For 15 crystals with the cubic perovskite structure, the density and lattice parameter a were calculated with PBEsol, using GPAW 26.7.0, and are collected in the table that follows.

| crystal | density (g/cm³) | a (Å) |
|---|---|---|
| KBaH3 | 2.997 | 4.633 |
| KCoF3 | 3.920 | 4.035 |
| BaLiH3 | 3.945 | 3.958 |
| KCuF3 | 4.117 | 4.008 |
| CsSnI3 | 4.496 | 6.158 |
| KPbF3 | 4.672 | 4.759 |
| CsGeI3 | 4.807 | 5.872 |
| CsPbI3 | 4.933 | 6.237 |
| YTiO3 | 5.400 | 3.844 |
| TlPbI3 | 5.618 | 6.164 |
| KTaSe3 | 5.896 | 5.049 |
| KBiO3 | 6.634 | 4.205 |
| HfPbS3 | 6.764 | 4.909 |
| MgHgF3 | 7.316 | 4.000 |
| BaPbO3 | 8.316 | 4.280 |

For these crystals, knowing the lattice parameter a tells us little about the density. The density is highest for BaPbO3, which reaches 8.316 g/cm³, and lowest for KBaH3, which has 2.997 g/cm³.